Crystals of space group P2_1/m and their density and volume per atom

Below you'll find the density and volume per atom of 10 crystals of space group P2_1/m. Everything was calculated in SIESTA at the PBE level. The mean atomic mass is fixed by the formula alone and isn't an output of the calculations.

| crystal | density (g/cm³) | mean atomic mass (u) | volume per atom (Å³) |
|---|---|---|---|
| TiTaNb2Re4 | 14.9 | 145 | 16.117 |
| Pt2SiGe | 12.5 | 123 | 16.240 |
| Ru2SiGe | 8.7 | 76 | 14.447 |
| TiIrSi2 | 8.5 | 74 | 14.467 |
| Pd2SiGe | 8.2 | 78 | 15.885 |
| TaNbSe3 | 8.0 | 102 | 21.075 |
| VMoGe4 | 7.6 | 73 | 16.032 |
| Ni2SiGe | 6.9 | 55 | 13.109 |
| Nb2Se3 | 6.6 | 85 | 21.139 |
| TaNbO5 | 6.0 | 51 | 14.101 |

- There's a general trend here: the larger the volume per atom, the higher the mean atomic mass, more or less.
- Nb2Se3 and TiTaNb2Re4 don't follow the trend. The volume per atom of Nb2Se3 is 21.139 Å³, that of TiTaNb2Re4 16.117 Å³, yet Nb2Se3 has the lower mean atomic mass: 85 u against 145 u.
- Pt2SiGe and VMoGe4 have nearly the same volume per atom, 16.240 Å³ and 16.032 Å³, but their mean atomic mass differs clearly: 123 u against 73 u.
- Averaged over the 4 crystals that contain niobium, volume per atom comes to 18.108 Å³. For all the others it's 15.030 Å³.